Calculations with PET-MAD-S 1.6 in UPET 0.3.1 were carried out for 11 crystals that contain hafnium, and the resulting Poisson's ratio and volume per atom are collected in the table.

\begin{tabular}{lrrr}
\hline
crystal & structure & Poisson's ratio & volume per atom (Å³) \\
\hline
HfTiNb2N4 & Pmm2 & 0.189 & 10.7 \\
ZrHf4N5 & I4/mmm & 0.255 & 11.7 \\
Hf3MoC4 & R-3m & 0.220 & 11.8 \\
Hf2CN & P4/mmm & 0.201 & 12.1 \\
Hf2SiN4 & I-42d & 0.282 & 12.2 \\
ZrHfCN & P3m1 & 0.237 & 12.4 \\
ZrHf4C4N & Imm2 & 0.192 & 12.5 \\
HfTi2VSi8 & C222 & 0.173 & 14.0 \\
Zr2Hf2PC3 & R-3m & 0.210 & 14.1 \\
HfTaAl4 & F-43m & 0.185 & 16.1 \\
Hf4Te3SeS4 & R3m & 0.247 & 27.0 \\
\hline
\end{tabular}

The lowest Poisson's ratio is obtained for HfTi2VSi8 (0.173) and the highest Poisson's ratio for Hf2SiN4 (0.282). In this set of crystals, volume per atom and Poisson's ratio do not appear to be related in any clear way.